# Table of ionisation energy, band gap and electron affinity for films with (110) faces

Listed here are 14 films with (110) faces together with their ionisation energy, band gap and electron affinity, which were obtained from PBE0@PBE calculations in GPAW. Before these calculations, the structures had been relaxed with PBEsol.

| crystal | crystal structure | film | ionisation energy (eV) | band gap (eV) | electron affinity (eV) |
|---|---|---|---|---|---|
| PtSnS4(110) | Imma | 7.6 Å | 6.8 | 1.975 | 4.810 |
| K2PtCl6(110) | Fm-3m | 13.7 Å | 8.5 | 3.935 | 4.539 |
| Cs2PtBr6(110) | Fm-3m | 15.0 Å | 7.6 | 3.103 | 4.512 |
| AgI(110) | rock salt | 12.7 Å | 6.3 | 2.587 | 3.726 |
| CdF2(110) | fluorite | 15.2 Å | 9.4 | 5.770 | 3.673 |
| CdS(110) | zinc blende | 6.2 Å | 6.9 | 3.434 | 3.468 |
| MgCdSe2(110) | I-42d | 8.5 Å | 7.0 | 3.623 | 3.414 |
| GaAlN2(110) | P4/mmm | 10.3 Å | 5.5 | 2.582 | 2.890 |
| ZnTe(110) | zinc blende | 17.3 Å | 6.0 | 3.203 | 2.813 |
| MgWO4(110) | I4_1/amd | 7.1 Å | 8.8 | 6.280 | 2.512 |
| MgO(110) | rock salt | 17.9 Å | 6.4 | 4.472 | 1.899 |
| RbBr(110) | rock salt | 4.8 Å | 7.0 | 5.921 | 1.085 |
| Rb4HCl3(110) | P4/mmm | 6.5 Å | 5.1 | 4.558 | 0.511 |
| SrF2(110) | fluorite | 10.2 Å | 8.6 | 8.157 | 0.487 |

Of all entries, PtSnS4(110) has the smallest band gap at 1.975 eV, whereas SrF2(110) reaches 8.157 eV, the largest band gap listed. Moving to entries with a larger electron affinity, one usually finds that the band gap is smaller. An exception is K2PtCl6(110): its electron affinity (4.539 eV) is larger than that of GaAlN2(110) (2.890 eV), yet its band gap, 3.935 eV, is larger than that of GaAlN2(110) (2.582 eV). Close agreement in electron affinity between AgI(110) (3.726 eV) and CdF2(110) (3.673 eV) is not matched by their band gap, which is 2.587 eV and 5.770 eV.